### Computed density, formation energy, volume per atom and minimum direct gap across crystals that contain selenium

This table collects calculated density, formation energy, volume per atom and minimum direct gap for 20 crystals that contain selenium, obtained with r2SCAN+rVV10 in VASP.

```
crystal            density (g/cm³)  formation energy (eV/atom)  volume per atom (Å³)  minimum direct gap (eV)
W4Te7Se (P3m1)                 9.4                      −0.132                25.145                    0.650
Pb2TeSe (P4/mmm)               8.1                      −0.564                31.673                    0.324
HfPtSe4 (P-3m1)                8.1                      −0.999                23.572                    1.182
HfPt2SnSe8 (P2/m)              7.7                      −0.681                23.818                    0.991
Mo2TeSe3 (P3m1)                7.0                      −0.617                21.865                    1.056
Hf5Se7S3 (P3m1)                7.0                      −1.652                24.290                    1.508
GeBi2Se4 (R3m)                 7.0                      −0.332                27.309                    0.399
HgPbSe2 (P-4m2)                6.9                      −0.257                34.096                    0.956
HfSnSe3S (P3m1)                6.3                      −1.033                24.904                    1.601
CuAgHgSiSe4 (I-4)              6.2                      −0.314                23.782                    0.168
ZnPbTeSe (P3m1)                6.0                      −0.447                33.191                    1.579
CdPbTeSe (P3m1)                5.9                      −0.437                37.210                    1.711
ZnPbSe2 (P-6m2)                5.8                      −0.479                30.704                    0.554
GeSnSe4 (P-3m1)                5.7                      −0.284                24.687                    0.659
Ge4TeSe3 (Pm)                  5.5                      −0.150                24.831                    0.995
GaIn7TeSe7 (P3m1)              5.4                      −0.605                29.604                    0.556
Ge5Sn3Se4S4 (Pm)               5.1                      −0.349                23.695                    1.136
MgPbTeSe (P3m1)                5.0                      −0.724                36.236                    1.946
ZnSnSe2 (P-6m2)                4.7                      −0.436                30.339                    0.759
SeO2 (Aea2)                    3.9                      −0.608                15.617                    2.229
```

The largest volume per atom in the table belongs to CdPbTeSe (37.210 Å³), the smallest to SeO2 (15.617 Å³). In this table, volume per atom and formation energy show no clear relation. With 24.904 Å³ and 24.831 Å³, the volume per atom of HfSnSe3S and Ge4TeSe3 is almost equal. Their formation energy differs clearly, −1.033 eV/atom for HfSnSe3S and −0.150 eV/atom for Ge4TeSe3.